Calculations with r2SCAN in the unnamed plane-wave code provided the substitution energy, maximum gap near the Fermi level, distance to the site's neighbours and change in volume per atom of the 9 point defects in crystals that contain silicon collected in the following table.

\begin{tabular}{lrrrrrr}
\hline
crystal & crystal structure & defect & substitution energy (eV) & max. gap near the Fermi level (eV) & mean distance to neighbours (Å) & change in volume (\%) \\
\hline
SiGe4 & I-4m2 & Bi-doped, cell of 30 atoms & 1.5 & 0.43 & 2.72 & 3.16 \\
Cu2SiS3 & Cc & Sn-doped, cell of 36 atoms & 0.9 & 0.99 & 2.43 & 2.37 \\
ZnCu2SiSe4 & I-4 & Ga-doped, cell of 32 atoms & 1.6 & 0.78 & 2.56 & 1.42 \\
In2Si2O7 & C2/m & Zr-doped, cell of 44 atoms & -3.3 & 3.58 & 2.11 & 1.13 \\
MgSiP2 & I-42d & Ge-doped, cell of 40 atoms & 2.0 & 0.70 & 2.36 & 0.94 \\
ZnAg2SiS4 & Pc & As-doped, cell of 32 atoms & 2.0 & 1.42 & 2.47 & 0.79 \\
Si5Ge7 & C2 & As-doped, cell of 36 atoms & 0.7 & 0.75 & 2.48 & 0.04 \\
Si5Ge4Sn & Imm2 & C-doped, cell of 50 atoms & 2.2 & 0.28 & 2.08 & -2.33 \\
Si7Ge & Pm & B-doped, cell of 32 atoms & 0.8 & 0.39 & 2.08 & -2.82 \\
\hline
\end{tabular}

The change in volume per atom and the distance to the site's neighbours vary largely in the same direction: a larger change in volume per atom usually coincides with a larger distance to the site's neighbours. One deviation concerns Zr-doped In2Si2O7 and As-doped Si5Ge7. The change in volume per atom is larger for Zr-doped In2Si2O7, at 1.13 % against 0.04 %, but the distance to the site's neighbours of Zr-doped In2Si2O7, 2.11 Å, is smaller than that of As-doped Si5Ge7, 2.48 Å. The defect energies apply to neutral defects and are referenced to atoms exchanged with the pure elements.